# Table of ionisation energy and mean nearest-neighbour distance: films that contain nitrogen

Calculated with PBEsol in VASP 6.6.1: ionisation energy and mean nearest-neighbour distance of 19 films that contain nitrogen.

```
crystal            crystal structure                     film  ionisation energy (eV)  mean nearest-neighbour distance (Å)
Sc3In2N5(001)                      –  11 Å, In at the surface                     4.0                               2.2297
ScInN2(110)                   P4/mmm                    4.6 Å                     3.9                               2.1840
ScGaN2(001)                    Fd-3m                    4.4 Å                     4.2                               2.1101
Sc3Al2N5(010)                   Immm                    8.8 Å                     3.9                               2.1031
Sc3AlN4(100)                  I4/mmm                    8.8 Å                     3.6                               2.0993
YSc4N5(100)                     C2/m                    9.3 Å                     3.8                               2.0914
GaIn2AsN2(11-20)                P3m1                    3.6 Å                     5.3                               2.0508
YScAl2N4(11-20)                 R-3m                    7.8 Å                     3.4                               2.0257
AlIn2N3(100)                  Cmc2_1                    5.1 Å                     4.9                               1.9665
ScAl3In2N6(10-10)               P31m                    9.8 Å                     5.5                               1.9145
AlGa2N3(100)                  Cmc2_1                    9.5 Å                     6.0                               1.8769
GaAl3N4(11-20)                  P3m1                    7.8 Å                     5.7                               1.8506
MgGeN2(11-20)                   P3m1                    6.4 Å                     5.1                               1.8475
Si2Ge2PN3O2(100)                   –   10 Å, P at the surface                     5.7                               1.7365
KCSN(010)                       Pbcm                   13.1 Å                     6.0                               1.7131
B4PN3(010)                        Cm                    6.5 Å                     5.1                               1.5219
BN(110)                  zinc blende                    7.6 Å                     6.6                               1.5103
CaMgC2N4(010)                   C2/m                    5.2 Å                     4.5                               1.4739
BC2N(110)                     P222_1                    5.1 Å                     5.7                               1.3919
```

Sc3In2N5(001) has the largest mean nearest-neighbour distance in the table, 2.2297 Å. BC2N(110) has the smallest, 1.3919 Å. Crystals with a larger mean nearest-neighbour distance mostly have a lower ionisation energy. AlGa2N3(100) and CaMgC2N4(010) go against this. AlGa2N3(100) has the larger mean nearest-neighbour distance (1.8769 Å against 1.4739 Å), yet its ionisation energy is higher: 6.0 eV against 4.5 eV. Nearly equal mean nearest-neighbour distance (1.5219 Å for B4PN3(010), 1.5103 Å for BN(110)) comes here with clearly different ionisation energy, 5.1 eV against 6.6 eV.